# Results for crystals of three elements: maximum atomic spin moment and Debye temperature

Below are 11 crystals of three elements with their maximum atomic spin moment and Debye temperature, each calculated with PBE using the unnamed code.

```
crystal            max. spin moment of an atom (μB)  elastic Debye temperature (K)
Mg3CuO4 (P2/m)                                  0.2                         660.11
Al2CoNi (Heusler)                               0.6                         523.40
MgCoO3 (R-3)                                    0.7                         666.53
Ti2MnRu (P4/mmm)                                0.7                         468.94
Mn2CoSi (F-43m)                                 2.5                         553.51
Fe5Ni4Pt (Pmmm)                                 2.8                         431.04
Fe4Co3Ni (I4/mmm)                               2.8                         415.83
MnCo2Si (Heusler)                               2.9                         568.55
Fe8CN (Fm-3m)                                   3.0                         271.74
MnFePd6 (Fm-3m)                                 3.9                         330.41
Li6MnCl8 (Fm-3m)                                4.3                         333.79
```

On the whole, a larger maximum atomic spin moment goes with a lower Debye temperature, but not in every case. The trend does not hold for MnCo2Si and Ti2MnRu. With 2.9 μB against 0.7 μB, MnCo2Si has the larger maximum atomic spin moment, and still its Debye temperature, at 568.55 K, is higher than that of Ti2MnRu, at 468.94 K.

Comparing Li6MnCl8 with Fe8CN gives a further exception. The maximum atomic spin moment is larger for Li6MnCl8 (4.3 μB against 3.0 μB), but the Debye temperature of Li6MnCl8 is higher (333.79 K against 271.74 K). The Debye temperature is highest for MgCoO3, with 666.53 K, and lowest for Fe8CN, with 271.74 K.